**Lattice parameter c, Fermi velocity and formation energy of crystals of the NiAs type**

For 7 crystals of the NiAs type, the lattice parameter c, Fermi velocity and formation energy were calculated with LDA using SIESTA. The results are collected in the following table.

```
crystal  c (Å)  mean Fermi velocity (×10⁵ m/s)  formation energy (eV/atom)
SbS      7.953                           9.133                      -0.151
PtBi     5.441                           9.121                      -0.137
AlSb     6.451                           7.315                      -0.012
TaS      6.597                           6.009                      -1.066
PdSe     5.617                           4.664                      -0.252
VS       6.029                           3.790                      -1.248
VP       6.243                           2.570                      -0.935
```

Of all crystals listed, AlSb shows the highest formation energy (-0.012 eV/atom). At the other end of the range stands VS, with -1.248 eV/atom. The data suggest that Fermi velocity and formation energy are linked, in the sense that a higher formation energy is mostly found together with a higher Fermi velocity. Against this tendency, SbS has a higher Fermi velocity than AlSb (9.133 ×10⁵ m/s and 7.315 ×10⁵ m/s) but a lower formation energy (-0.151 eV/atom and -0.012 eV/atom). For the rest of the table the mean formation energy is -0.334 eV/atom, whereas for the 3 crystals that contain sulfur it is -0.822 eV/atom.